**Calculated Fermi velocity and lattice parameter b for crystals of space group P2/m that contain molybdenum**

Below are the Fermi velocity and lattice parameter b for 16 crystals of space group P2/m that contain molybdenum. All values come from PBEsol calculations that I ran in VASP.

```
crystal  mean Fermi velocity (×10⁵ m/s)  b (Å)
TaWMo2                              7.6  4.458
TaMo3                               7.2  4.455
NbVMo2                              5.3  4.361
ZrCrMo2                             4.7  4.342
Ta3Mo                               4.7  4.548
TiMo3                               4.7  4.391
HfCrMo2                             4.4  4.320
HfTiMo2                             4.2  4.331
TiTaMo2                             4.0  4.365
ZrVMo2                              3.9  4.320
TiNbMo2                             3.9  4.378
AgMo3                               3.9  4.419
Ti2RuMo                             3.7  4.146
LuVMo2                              3.7  4.237
NiMo3                               3.5  4.328
ScCrMo2                             3.5  4.308
```

Sorting the table by lattice parameter b puts most crystals in a similar order by Fermi velocity, so a larger lattice parameter b usually means a higher Fermi velocity. I find that AgMo3 and ZrCrMo2 break the tendency. AgMo3 has the larger lattice parameter b (4.419 Å to 4.342 Å), while its Fermi velocity, 3.9 ×10⁵ m/s, is lower than that of ZrCrMo2, 4.7 ×10⁵ m/s. I split the table into the 4 crystals that contain tantalum and the remainder. The mean Fermi velocity is 5.9 ×10⁵ m/s in the first group and 4.1 ×10⁵ m/s in the second.